Mean nearest-neighbour distance and surface energy of films with (001) faces

Using the chgnet package at the CHGNet 0.3.0+D3(BJ) level, we have calculated the mean nearest-neighbour distance and surface energy of 12 films with (001) faces, and the table below sets them side by side.

```
crystal          crystal structure    film  mean nearest-neighbour distance (Å)  surface energy (J/m²)
TaAlO4(001)                   P2/c   7.3 Å                                1.868                    1.5
SiGeO4(001)                P-42_1m  16.7 Å                                1.800                    2.1
BaTiAg2Se4(001)               I222   4.2 Å                                2.556                    0.4
NaZnF3(001)                   Pnma  10.8 Å                                2.074                    0.6
ScInO3(001)                   C2/m  13.1 Å                                2.089                    0.8
CdSe2O5(001)                  C2/c   5.2 Å                                1.777                    0.3
RhSi(001)                    P2_13   7.1 Å                                2.443                    1.3
Si2GeN4(001)                P2_1/m  13.6 Å                                1.747                    2.0
CdS2(001)                     Pa-3   6.3 Å                                2.285                    0.4
NaBF4(001)                    Cmcm  10.3 Å                                1.559                    0.2
GeSnO4(001)                P-42_1m  12.2 Å                                1.929                    1.9
HfTiO4(001)                   C2/m  19.4 Å                                1.904                    0.7
```

The surface energy does not appear to follow the mean nearest-neighbour distance in any clear way across this table. With 1.777 Å and 1.747 Å, CdSe2O5(001) and Si2GeN4(001) hardly differ in mean nearest-neighbour distance, and yet the surface energy of CdSe2O5(001), 0.3 J/m², is clearly distinct from that of Si2GeN4(001), 2.0 J/m².